**Crystals that contain oxygen: maximum atomic spin moments**

We calculated the maximum atomic spin moments of 8 crystals that contain oxygen with PBEsol, using VASP 6.6.1, and collected the results in the table. The formula alone determines the mean atomic mass, so that column is not a result of the calculations.

| crystal | structure | max. spin moment of an atom (μB) | mean atomic mass (u) |
|---|---|---|---|
| Ti2TaNbO8 | Pmmm | 0.064 | 41 |
| Ga4CdCuO8 | F-43m | 0.590 | 42 |
| Mg2Co3O5 | I-4m2 | 2.251 | 31 |
| Li2FeCoO4 | I-4m2 | 2.565 | 24 |
| K2LaNdO4 | I-4m2 | 2.824 | 53 |
| Cd4Fe4CO | Pmmm | 2.837 | 70 |
| BaSrMnWO6 | R-3m | 4.134 | 56 |
| Na3MnPCO7 | P2_1/m | 4.475 | 21 |

Knowing the maximum atomic spin moment of a crystal here tells you little about its mean atomic mass.